Here we collect the net spin moment per atom and degree of spin polarisation near the Fermi level of 10 crystals that contain copper. The values come from calculations with PBE, run in SIESTA 5.4.2. A separate relaxation with PBEsol gave the crystal structures used here.

| crystal | net moment per atom (μB) | degree of spin polarisation (%) |
|---|---|---|
| CoCu2 (I4/mmm) | 0.53 | 61 |
| CoCu2Ag (R-3m) | 0.40 | 55 |
| Co2Cu (P-3m1) | 1.07 | 53 |
| CoCu2Ag3Sn2 (R3m) | 0.18 | 52 |
| FeCu (R-3m) | 1.26 | 51 |
| AlCoCu (P3m1) | 0.37 | 50 |
| Ni2Cu2Ru (C2/m) | 0.42 | 25 |
| CoNi4Cu5 (P-6m2) | 0.18 | 24 |
| CoNi3Cu2Sn2 (Pm) | 0.08 | 18 |
| TiTaCu2 (P4/mmm) | 0.05 | 2 |

In this table, the degree of spin polarisation near the Fermi level of CoCu2 is the highest, at 61 %. That of TiTaCu2 is the lowest, at 2 %. There is a trend between the net spin moment per atom and the degree of spin polarisation near the Fermi level. Crystals with a larger net spin moment per atom mostly show a higher degree of spin polarisation near the Fermi level. FeCu and CoCu2Ag break the pattern. The net spin moment per atom is 1.26 μB for FeCu and 0.40 μB for CoCu2Ag. The degree of spin polarisation near the Fermi level is 51 % for FeCu and 55 % for CoCu2Ag, so that of FeCu is lower. The 3 crystals that contain nickel have a mean degree of spin polarisation near the Fermi level of 22 %. The others have a mean of 46 %.